Each row of the table is one of 17 point defects in crystals that contain sulfur. The columns hold change in volume per atom and distance to the site's neighbours, and these were computed in SIESTA 5.4.2 with vdW-DF-cx.

```
crystal,crystal structure,defect,change in volume (%),mean distance to neighbours (Å)
TaS2,CdI2 type,25% Bi,11.9,2.708
CrMoS4,P-6m2,25% As,3.5,2.572
Al3GaS6,R3,16.7% P,2.1,2.530
Zn2SeS,P3m1,16.7% Al,1.8,2.399
Zn3HgS4,P3m1,16.7% Au,1.1,2.441
Pt5Se8S2,P-3m1,12.5% Sb,0.8,2.657
HfS2,CdI2 type,"Br-doped, cell of 27 atoms",0.8,2.777
Mg4TeSeS2,P3m1,"12.5% As, −2% biaxial strain in the (0001) plane",0.7,2.545
SnSeS,P3m1,25% Sb,0.5,2.795
In2SeS,R3m,"As-doped, cell of 28 atoms",0.5,2.637
TaMoSe2S2,P3m1,"25% Cl, −1.5% biaxial strain in the (0001) plane",0.3,2.553
GeS2,P4_2/nmc,"V-doped, cell of 24 atoms",0.3,2.196
W4Te3S5,P3m1,11.1% Sb,-0.5,2.807
NbSn2S6,P-3m1,12.5% In,-0.6,2.607
NbWSe2S2,P3m1,25% Cl,-1.8,2.525
SnS2,P6_3mc,"Ag-doped, cell of 24 atoms",-2.6,2.564
ScZrAgS4,Imma,"O-doped, cell of 28 atoms",-2.9,2.213
```

Of all the crystals here, TaS2 with 25% Bi has the largest change in volume per atom, with 11.9 %. The smallest change in volume per atom is found for O-doped ScZrAgS4, with -2.9 %. The distance to the site's neighbours does not follow the change in volume per atom in any obvious way. Neither one rises or falls with the other across the table.